This table covers 9 crystals that contain cadmium. Their Debye temperature and bulk modulus were calculated in MACE at the MACE-MPA-0 level. Whether every one of these crystals can actually be made is not settled by such calculations. Some of them exist only on paper.

| crystal | structure | elastic Debye temperature (K) | bulk modulus (GPa) |
|---|---|---|---|
| Cd4SiSnO8 | F-43m | 329.87 | 123.8 |
| Cd2SeSO8 | C2/m | 308.84 | 50.8 |
| Mg3Cd2Te2Se3 | R3m | 193.98 | 39.8 |
| MgZn3Cd4O8 | P1 | 305.51 | 105.9 |
| MgZnCdO3 | C2/m | 435.36 | 140.5 |
| Cd2AgCCl | P4/mmm | 231.87 | 67.2 |
| Zn4CdTeS4 | R3m | 257.00 | 54.0 |
| CdCu3SiSnO8 | R3m | 333.65 | 119.4 |
| MgCdS2O8 | Amm2 | 406.60 | 61.0 |

The highest bulk modulus in the table belongs to MgZnCdO3 (140.5 GPa), the lowest to Mg3Cd2Te2Se3 (39.8 GPa). On the whole, entries whose bulk modulus is higher also show a higher Debye temperature. Compare Cd2AgCCl and Cd2SeSO8: Cd2AgCCl has the higher bulk modulus, 67.2 GPa against 50.8 GPa, yet its Debye temperature of 231.87 K is lower than the 308.84 K found for Cd2SeSO8. Likewise, the Debye temperature of Cd4SiSnO8 is lower than that of MgCdS2O8 (329.87 K against 406.60 K), even though Cd4SiSnO8 has the higher bulk modulus, 123.8 GPa compared with 61.0 GPa. For the 6 crystals that contain oxygen, the mean bulk modulus is 100.2 GPa, compared with 53.7 GPa for all other entries.